# Crystals that contain tungsten and their densities of states near the Fermi level

We look at the densities of states near the Fermi level of 18 crystals that contain tungsten. The numbers are calculated, not measured. The method is r2SCAN, and the program is VASP. The crystal structures were relaxed beforehand with PBEsol. Note the difference in origin: the mean atomic mass is set by the formula, while the other values are calculated.

```
crystal,structure,mean atomic mass (u),DOS within 0.2 eV of the Fermi level (states/eV per atom)
TiWO4,Cmmm,49.3,0.578
NbAl6W,C2/m,54.8,0.386
TiWSi4,Amm2,57.3,0.488
CuWO3,cubic perovskite,59.1,0.224
KAgWCl6,F-43m,60.4,0.858
NbWSi4,Cmmm,64.8,0.240
TiWC,P3m1,81.2,0.249
ScWSiGe,Pmc2_1,82.4,0.585
NiPd2WSi2,P3m1,85.3,0.587
NbCo4W,F-43m,85.4,1.028
Co3Ni3PtW,P-4m2,91.5,0.776
Ti2W,Cmmm,93.2,1.501
Ta3WC4,R-3m,96.8,0.322
HfTaWN3,Imm2,97.6,0.335
Mn3Pt2W3,P-6m2,138.3,0.878
W2Mo,Fmmm,154.5,0.456
Ta2W2Mo,Fmm2,165.1,0.543
Ta2W3,Fmmm,182.7,0.559
```

The range of the density of states near the Fermi level runs from 0.224 states/eV per atom for CuWO3 to 1.501 states/eV per atom for Ti2W. For these crystals, the mean atomic mass and the density of states near the Fermi level appear unrelated. Co3Ni3PtW and Ti2W have nearly the same mean atomic mass: 91.5 u and 93.2 u. Their density of states near the Fermi level differs clearly: 0.776 states/eV per atom against 1.501 states/eV per atom.